This table collects our PBEsol results for the effective hole mass, elastic constant C12 and Poisson's ratio of 7 crystals of space group P3m1. We run all calculations in VASP.

```
crystal	hole mass (mₑ)	C12 (GPa)	Poisson's ratio
CaZn3O4	1.16	97.29	0.42
YAgS2	0.55	53.00	0.38
MgZnCd4S6	0.44	51.41	0.36
Mg2ZnCdSe4	0.38	42.75	0.36
ZnCd2Te2Se	0.14	34.04	0.34
GaB2PN2	0.37	163.65	0.25
B3P2N	0.31	121.54	0.19
```

Of all entries, CaZn3O4 shows the largest effective hole mass (1.16 mₑ) and ZnCd2Te2Se the smallest effective hole mass (0.14 mₑ). We see effective hole mass and Poisson's ratio move together in most rows: a crystal with a larger effective hole mass usually has a higher Poisson's ratio. The tendency does not hold for GaB2PN2 and ZnCd2Te2Se. Although GaB2PN2 has the larger effective hole mass of the two, 0.37 mₑ against 0.14 mₑ, its Poisson's ratio of 0.25 is lower than the 0.34 of ZnCd2Te2Se. The 3 crystals that contain cadmium have a mean effective hole mass of 0.32 mₑ, the others one of 0.60 mₑ.